Using VASP 6.6.1 at the PBEsol level, we have calculated the work function and density of states near the Fermi level of 8 films with (110) faces that contain tungsten. The results are collected in the table below.

| crystal | crystal structure | film | work function (eV) | DOS within 0.2 eV of the Fermi level (states/eV per atom) |
|---|---|---|---|---|
| Ta10CuRuW8(110) | – | 9 Å, Cu at the surface | 4.8 | 0.793 |
| W3SO5(110) | – | 10 Å, S at the surface | 4.8 | 0.427 |
| Re2W5(110) | C2/m | 12.9 Å | 4.8 | 0.870 |
| W6Mo(110) | C2/m | 13.0 Å | 4.6 | 0.670 |
| WAs(110) | I4_1md | 5.9 Å | 4.5 | 0.634 |
| WGe2(110) | I4/mmm | 7.0 Å | 4.5 | 0.629 |
| TiCu2AgW(110) | I4mm | 3.8 Å | 4.2 | 1.178 |
| AlWAs(110) | I4mm | 11.6 Å | 4.2 | 0.600 |

TiCu2AgW(110) shows the highest density of states near the Fermi level of the set (1.178 states/eV per atom). At the other end lies W3SO5(110), with 0.427 states/eV per atom. Within this set, the work function shows no evident dependence on the density of states near the Fermi level.